The elastic constant C12, elastic constant C44, Young's modulus and transverse speed of sound of 8 crystals that contain nickel, calculated at the MACE-MPA-0 level with MACE 0.3.16, are listed in the table.

```
crystal,structure,C12 (GPa),C44 (GPa),Young's modulus (GPa),transverse speed of sound (km/s)
CoNiCu2,P4mm,70,99.38,187.42,2.85
MnAl5Co2Ni2,P4/mmm,114,125.36,208.42,3.74
CoNi3Cu4,R3m,123,57.71,187.81,2.83
AlNi3,Cu3Au type,137,123.70,195.17,3.17
NiCu2Pt,R3m,137,57.81,184.75,2.39
Zr2Co3Ni,R-3m,144,52.35,155.46,2.63
Ni2SiGe,Pmm2,145,74.99,147.08,2.73
NiH,rock salt,164,75.90,161.28,2.78
```

As a general tendency, crystals whose Young's modulus is higher also have a higher transverse speed of sound. This tendency is not followed by NiCu2Pt and Ni2SiGe. Although the Young's modulus of NiCu2Pt is higher (184.75 GPa against 147.08 GPa), its transverse speed of sound of 2.39 km/s is lower than the 2.73 km/s of Ni2SiGe. The upper end of the transverse speed of sound range is occupied by MnAl5Co2Ni2 (3.74 km/s) and the lower end by NiCu2Pt (2.39 km/s).